Calculations with PBEsol in the unnamed plane-wave code gave the density and lattice parameter a of 13 crystals of space group F-43m that contain sulfur, which are listed in the table. Unlike the other columns, the mean atomic mass came from the formula rather than from the calculations.

```
crystal    density (g/cm³)  a (Å)  mean atomic mass (u)
LiMn4CuS8             4.09   9.61                  39.1
CsLiMoS4              2.19  10.34                  52.0
Cu8SeSO2              5.55   9.20                  54.3
GaMo4S8               5.22   9.67                  54.6
Cr4InAuS8             5.03  10.08                  55.4
CsCuMoS4              2.70  10.11                  60.1
CsAgMoS4              2.59  10.61                  66.4
Ag8SO3                6.79   9.73                  78.6
NbTeS                 5.86  10.46                  84.2
MoTeS                 6.51  10.14                  85.2
SnTeS                 5.51  11.03                  92.8
TaTeS                 7.95  10.44                 113.5
PtTeS                 7.95  10.58                 118.2
```

Where the lattice parameter a was larger, the mean atomic mass was usually higher too. An exception appeared between CsLiMoS4 and Ag8SO3. The lattice parameter a was 10.34 Å for CsLiMoS4 and 9.73 Å for Ag8SO3, but the mean atomic mass was 52.0 u and 78.6 u, so the mean atomic mass of CsLiMoS4 was lower. CsAgMoS4 and MoTeS did not follow the tendency either. Although CsAgMoS4 had the larger lattice parameter a, 10.61 Å to 10.14 Å, its mean atomic mass of 66.4 u was lower than the 85.2 u found for MoTeS.